Films that contain oxygen compared by minimum direct gap and electron affinity

Each row of the table belongs to one of 8 films that contain oxygen and shows its minimum direct gap and electron affinity, as GPAW calculates them with MS2. The crystal structures come from an earlier relaxation with PBE.

| crystal | crystal structure | film | minimum direct gap (eV) | electron affinity (eV) |
|---|---|---|---|---|
| TiGe2O6(001) | C2 | 17.6 Å | 4.281 | 4.044 |
| MgO(0001) | – | 11 Å, Mg at the surface | 3.680 | 2.062 |
| GaPO4(100) | I-4 | 7.5 Å | 3.340 | 5.298 |
| Al2O3(11-20) | R-3 | 9.7 Å | 4.018 | 3.481 |
| Mg3Zn2O5(0001) | – | 11 Å, Zn at the surface | 2.140 | 3.801 |
| SiCO4(010) | – | 8 Å, O at the surface | 6.170 | 2.565 |
| GeO2(0001) | P3_221 | 9.6 Å | 3.894 | 4.638 |
| Si2TeC2O7(010) | – | 8 Å, Te at the surface | 2.144 | 3.628 |

We find no clear pattern between the minimum direct gap and the electron affinity in these crystals. The smallest electron affinity belongs to MgO(0001) (2.062 eV), the largest electron affinity to GaPO4(100) (5.298 eV).